We ran PET-MAD-S 1.6 calculations in UPET 0.3.1 for 7 crystals of space group I-4. The table shows the resulting density, volume per atom, Poisson's ratio and shear modulus.

```
crystal     density (g/cm³)  volume per atom (Å³)  Poisson's ratio  shear modulus (GPa)
MgCdSi2As4            4.315                 23.69            0.276                   32
Li8PH2N               1.175                 12.07            0.278                   18
TiSi5N8               3.542                 10.06            0.302                  108
MgCu4S5               4.005                 18.19            0.405                   17
MgHfCu2Te4            5.856                 29.78            0.399                   11
LiAlGeO4              3.340                 12.11            0.257                   37
YAlAg2H8              4.517                 10.41            0.402                   11
```

Where the shear modulus is higher, the Poisson's ratio is usually lower. The trend fails for TiSi5N8 and MgCdSi2As4. TiSi5N8 has the higher shear modulus of the two, 108 GPa against 32 GPa. Still, its Poisson's ratio is higher, at 0.302 against 0.276. Of all crystals here, MgCu4S5 has the highest Poisson's ratio (0.405) and LiAlGeO4 the lowest Poisson's ratio (0.257).